Calculated elastic constant C12 and longitudinal speed of sound for crystals of space group R3m that contain selenium

For 16 crystals of space group R3m that contain selenium, elastic constant C12 and longitudinal speed of sound were calculated with MACE-MPA-0+D3(BJ) using MACE 0.3.16. The results are tabulated below. The mean atomic mass is derived from the formula rather than computed.

```
crystal,C12 (GPa),mean atomic mass (u),longitudinal speed of sound (km/s)
NbAu3Te3Se,22.97,143.20,2.43
Li3NbTe3Se,9.70,71.94,2.52
NbAg3Te3Se,18.85,109.79,2.66
Hg4Te3Se,32.03,158.02,2.69
SbAsTe2Se,22.98,106.17,2.71
ZnHgTeSe,34.32,118.14,3.08
NbCu3Te3Se,21.37,93.16,3.19
ZnHgSe2,39.01,105.98,3.30
ZnCd4TeSe4,35.30,95.85,3.32
MgCd4Te2Se3,33.53,96.61,3.34
Zn2Cd2Te3Se,34.91,102.17,3.40
Zn2Cd2TeSe3,35.66,90.01,3.48
Li4Ga3InSe8,29.43,61.47,3.59
Zn2Be3Cd2Se7,44.96,66.82,4.38
MgZnSe2,42.37,61.91,4.46
ZnAl4As4Se,61.77,55.20,5.66
```

A higher longitudinal speed of sound generally goes with a higher elastic constant C12 in this set. One exception is Li4Ga3InSe8 compared with ZnHgSe2: its longitudinal speed of sound is higher (3.59 km/s against 3.30 km/s), but its elastic constant C12 is lower (29.43 GPa against 39.01 GPa). Of the crystals listed, ZnAl4As4Se has the highest elastic constant C12 (61.77 GPa) and Li3NbTe3Se the lowest elastic constant C12 (9.70 GPa). Along NbCu3Te3Se 21.37 GPa, NbAg3Te3Se 18.85 GPa, NbAu3Te3Se 22.97 GPa, where only one element changes down its group, the elastic constant C12 shows no consistent trend. Separating the 4 crystals that contain niobium gives a mean elastic constant C12 of 18.22 GPa for them and 37.19 GPa for the rest.